The table below gives the mean nearest-neighbour distance and maximum atomic spin moment for 16 films with (001) faces. All values were obtained from PBEsol calculations carried out in GPAW.

| crystal | crystal structure | film | mean nearest-neighbour distance (Å) | max. spin moment of an atom (μB) |
|---|---|---|---|---|
| VO2(001) | P4_2/mnm | 5.6 Å | 1.776 | 1.1 |
| FeB(001) | Pnma | 4.0 Å | 1.866 | 2.3 |
| MnB(001) | Pnma | 8.1 Å | 1.929 | 2.2 |
| MnSi(001) | P2_13 | 9.0 Å | 2.318 | 2.6 |
| FeMoSi2(001) | P2_1 | 4.7 Å | 2.395 | 1.8 |
| VPt4Si2Ge(001) | – | 7 Å, V at the surface | 2.406 | 1.9 |
| MnGe(001) | P2_13 | 9.4 Å | 2.412 | 2.8 |
| Co(001) | fcc | 5.2 Å | 2.434 | 1.9 |
| Fe7Mo2(001) | – | 13 Å, Mo at the surface | 2.443 | 2.4 |
| Ni3Pd2(001) | – | 9 Å, Pd at the surface | 2.448 | 0.8 |
| NiCu(001) | P4/nmm | 14.1 Å | 2.453 | 0.4 |
| MnGa(001) | P2_13 | 4.7 Å | 2.454 | 2.5 |
| CoCu2(001) | I4/mmm | 22.0 Å | 2.459 | 1.6 |
| KFeCl3(001) | Pnma | 14.2 Å | 2.533 | 3.4 |
| MnAlGe(001) | P4/nmm | 17.5 Å | 2.543 | 2.0 |
| CoAg(001) | – | 8 Å, Co at the surface | 2.631 | 1.9 |

The maximum atomic spin moment ranges from 0.4 μB for NiCu(001) to 3.4 μB for KFeCl3(001). We find no evident connection between the mean nearest-neighbour distance and the maximum atomic spin moment for this set of crystals. For the 4 crystals that contain iron, we obtain a mean maximum atomic spin moment of 2.5 μB, while the rest average 1.8 μB.